Point defects in crystals that contain germanium and their calculated gap between filled and empty levels and defect formation energy

For 8 point defects in crystals that contain germanium, the gap between filled and empty levels and defect formation energy given here were obtained from PBE calculations carried out with CP2K 2026.2.

\begin{tabular}{lrrrr}
\hline
crystal & crystal structure & defect & gap between filled and empty levels (eV) & defect formation energy (eV) \\
\hline
SiGe15 & P3m1 & Ge vacancy (site 6 of 15), cell of 47 atoms & 0.00 & 2.325 \\
Si3GeO8 & C2 & Ge-on-Si antisite (site 2 of 2), cell of 24 atoms & 4.33 & 3.914 \\
Si7Ge & P-4m2 & Ge-on-Si antisite (site 2 of 4), −3\% biaxial strain in the (001) plane, cell of 32 atoms & 0.38 & -0.133 \\
Si3Ge & P3m1 & Si vacancy (next to 1 Ge and 3 Si), −1.5\% biaxial strain in the (0001) plane, cell of 35 atoms & 0.00 & 3.118 \\
Si5Ge & P2/m & H interstitial, cell of 25 atoms & 0.00 & 1.404 \\
Mg2TiGeO6 & R3 & Ge-on-Mg antisite (site 1 of 2), cell of 40 atoms & 1.35 & 4.515 \\
Si5Ge4Sn & Imm2 & Si vacancy (site 4 of 5), cell of 49 atoms & 0.00 & 0.657 \\
GeSnO4 & Pnc2 & O vacancy (next to 2 Ge and 1 Sn), cell of 23 atoms & 1.08 & 3.437 \\
\hline
\end{tabular}

Taken separately, the 3 crystals that contain oxygen average 2.25 eV in gap between filled and empty levels, and the rest average 0.08 eV. The gap between filled and empty levels and the defect formation energy tend to rise together: where the gap between filled and empty levels is larger, the defect formation energy is mostly higher too. This is not without exceptions. The Ge-on-Si antisite in Si7Ge, whose gap between filled and empty levels of 0.38 eV is larger than that of the Ge vacancy in SiGe15 (0.00 eV), has a defect formation energy of -0.133 eV, which is lower than the 2.325 eV of the Ge vacancy in SiGe15.

Only neutral defects are treated, and the energies assume that atoms are exchanged with the pure elements.